I ran PBE calculations in VASP 6.6.1 for 14 crystals of two elements, and the table below gives the volume per atom and density that came out of them. The mean atomic mass is listed only for reference, since it follows from the formula rather than from the calculations.

```
crystal  structure  volume per atom (Å³)  mean atomic mass (u)  density (g/cm³)
RbMg        P6/mmm                 69.08                    55              1.3
Cs2Au       P4/nmm                 55.84                   154              4.6
Zn2Br3      P4/mbm                 30.97                    74              4.0
Si7Ge        P-43m                 20.78                    34              2.7
WSn           Cmcm                 19.98                   151             12.6
Au3Ir        Fm-3m                 17.09                   196             19.0
Ta4Ge3      P6/mmm                 16.85                   135             13.3
PbH2        P4/nmm                 13.76                    70              8.4
Ru3B2        Pn-3m                 13.25                    65              8.1
Pt2B      P6_3/mmc                 13.04                   134             17.0
Li2H        Cmc2_1                 11.34                     5              0.7
YB3           Pmma                 11.24                    30              4.5
GaC4         Im-3m                 10.45                    24              3.7
SnH7         F-43m                  8.14                    16              3.2
```

The density ranges from 0.7 g/cm³ for Li2H up to 19.0 g/cm³ for Au3Ir. The mean atomic mass follows the density fairly well, in the sense that crystals whose density is higher mostly have a higher mean atomic mass too. Pt2B and Cs2Au go against the trend. With a density of 17.0 g/cm³, Pt2B lies above Cs2Au at 4.6 g/cm³, while its mean atomic mass is lower, at 134 u against 154 u. The lower density of Cs2Au compared with Pt2B, despite its heavier atoms, comes down to volume. Each atom takes up 55.84 Å³, against 13.04 Å³ for Pt2B, and since density is mean atomic mass over volume per atom, that is the whole explanation. A further case is GaC4 set against RbMg. Even though the density of GaC4 (3.7 g/cm³) is higher than that of RbMg (1.3 g/cm³), its mean atomic mass is lower, at 24 u compared with 55 u for RbMg. RbMg has the heavier atoms, yet it is less dense than GaC4. This follows from its larger volume per atom, 69.08 Å³ against 10.45 Å³, since density is simply mean atomic mass over volume per atom.